# Computed values for crystals of space group Cmc2_1 that contain selenium: band gaps

The following table contains the band gaps of 7 crystals of space group Cmc2_1 that contain selenium. None of the values are measured. They were obtained from calculations with GLLB-SC in GPAW. The crystal structures were relaxed beforehand with a different method, r2SCAN. The column for mean atomic mass comes from the chemical formula alone and not from the calculations.

| crystal | mean atomic mass (u) | band gap (eV) |
|---|---|---|
| Zn3Se2S | 64.4 | 2.78 |
| Cd3TeSe2 | 103.8 | 0.85 |
| Mg2CdSe2S | 58.5 | 4.00 |
| Ba2YInSe5 | 97.0 | 2.38 |
| MgCd2TeSe2 | 89.1 | 1.52 |
| Cs2Se3 | 100.5 | 1.92 |
| MgCd2Se3 | 81.0 | 2.46 |

The band gap ranges from 0.85 eV for Cd3TeSe2 to 4.00 eV for Mg2CdSe2S. A higher mean atomic mass usually goes together with a smaller band gap in this table. The comparison of Ba2YInSe5 with MgCd2TeSe2 runs against this pattern. Although Ba2YInSe5 has a higher mean atomic mass (97.0 u versus 89.1 u), its band gap of 2.38 eV is larger than that of MgCd2TeSe2 (1.52 eV).